For 16 point defects in crystals that contain sulfur, the table shows the substitution energy and maximum gap near the Fermi level. These were obtained from PBEsol calculations in VASP.

```
crystal	crystal structure	defect	substitution energy (eV)	max. gap near the Fermi level (eV)
Cd2SeS	R3m	F-doped, cell of 28 atoms	-0.6	0.41
SnS2	I4_1/amd	Ca-doped, cell of 24 atoms	-0.4	0.89
K3NaS2O8	P-3m1	Rb-doped, cell of 42 atoms	0.1	5.44
MgZn2CdS4	P3m1	Al-doped, cell of 32 atoms	0.2	1.92
Cd3SeS2	Cm	Te-doped, cell of 36 atoms	0.5	0.72
MnHg2S3	I-4m2	Bi-doped, cell of 24 atoms	0.8	0.25
ZnCd5Se2S4	Cm	Br-doped, cell of 24 atoms	0.8	0.81
Mg2Zn4Se3S3	P3m1	Al-doped, cell of 36 atoms	0.8	1.37
MgIn2S4	I4_1/amd	Sn-doped, cell of 28 atoms	0.8	0.92
MgCd2SeS2	Cm	Br-doped, −2.4% biaxial strain in the (11-20) plane, cell of 24 atoms	1.0	0.82
Ga2TeS2	I4_1md	Cd-doped, cell of 30 atoms	1.2	1.87
MoS2	–	Cl-doped, sheet, cell of 36 atoms	1.3	1.66
Ag5PS4Cl2	Amm2	As-doped, cell of 36 atoms	1.5	0.82
Zn6TeSe3S2	Pm	P-doped, cell of 24 atoms	1.6	0.98
Ge2TeS	Cm	B-doped, cell of 36 atoms	2.0	0.39
Zn2Cd4Se5S	P3m1	Au-doped, cell of 36 atoms	2.1	0.33
```

Knowing the maximum gap near the Fermi level of a crystal here says little about its substitution energy. The 3 crystals that contain tellurium have a mean substitution energy of 1.6 eV. For the others, the mean is 0.7 eV.

The pure elements serve as the source and sink of atoms. The defects themselves are neutral.